For 8 crystals of two elements, the volume per atom, density and formation energy were calculated with revTPSS, using VASP, and the results are collected in the following table. Unlike the other quantities, the mean atomic mass is not calculated but derived from the chemical formula.

| crystal | mean atomic mass (u) | volume per atom (Å³) | density (g/cm³) | formation energy (eV/atom) |
|---|---|---|---|---|
| CaH2 (fluorite) | 14.0 | 13.266 | 1.76 | -0.6532 |
| InP (wurtzite) | 72.9 | 25.924 | 4.67 | -0.1558 |
| GeSn (zinc blende) | 95.7 | 28.922 | 5.49 | 0.0193 |
| TiMn2 (P6_3/mmc) | 52.6 | 12.167 | 7.18 | -0.2747 |
| InSb (Immm) | 118.3 | 26.599 | 7.38 | -0.0288 |
| Cr3Pt (Pm-3n) | 87.8 | 12.246 | 11.90 | 0.0363 |
| WGe2 (P6_222) | 109.7 | 14.860 | 12.26 | -0.0273 |
| Au2P (cubic Laves) | 141.6 | 18.476 | 12.73 | 0.6361 |

The table shows a broad tendency for the density to follow the mean atomic mass: where the mean atomic mass is higher, the density is usually higher too. One departure concerns InP and TiMn2. With a mean atomic mass of 72.9 u, InP exceeds TiMn2 (52.6 u), while its density, at 4.67 g/cm³, is lower than that of TiMn2, at 7.18 g/cm³. It may appear surprising that InP is less dense than TiMn2 while having heavier atoms. The explanation lies in the volume per atom, which is 25.924 Å³ for InP and 12.167 Å³ for TiMn2. As density is mass over volume per atom, this difference fully accounts for the result. At the extremes of the table are Au2P, whose density of 12.73 g/cm³ is the highest density listed, and CaH2, whose density of 1.76 g/cm³ is the lowest density.